### Table of maximum atomic spin moment and gap between filled and empty levels for aluminium-doped crystals

This step of the workflow collects the maximum atomic spin moment and gap between filled and empty levels of 6 aluminium-doped crystals, each calculated with LAK using VASP 6.6.1. The crystal structures used here were relaxed beforehand with r2SCAN.

| crystal | crystal structure | defect | max. spin moment of an atom (μB) | gap between filled and empty levels (eV) |
|---|---|---|---|---|
| SnS2 | I-42d | Al-doped, cell of 30 atoms | 0.100 | 0.0 |
| LiTaO3 | R3c | Al-doped, cell of 40 atoms | 0.524 | 0.8 |
| Li2SiO3 | Cmc2_1 | Al-doped, cell of 36 atoms | 0.373 | 0.4 |
| Si3Ge3N8 | C2 | Al-doped, cell of 28 atoms | 0.102 | 0.0 |
| TiSiO4 | F-43m | Al-doped, cell of 24 atoms | 0.125 | 0.0 |
| Si3GeO8 | C2 | Al-doped, cell of 24 atoms | 0.171 | 0.1 |

As a general tendency, the gap between filled and empty levels and the maximum atomic spin moment rise together: crystals whose gap between filled and empty levels is larger usually have a larger maximum atomic spin moment.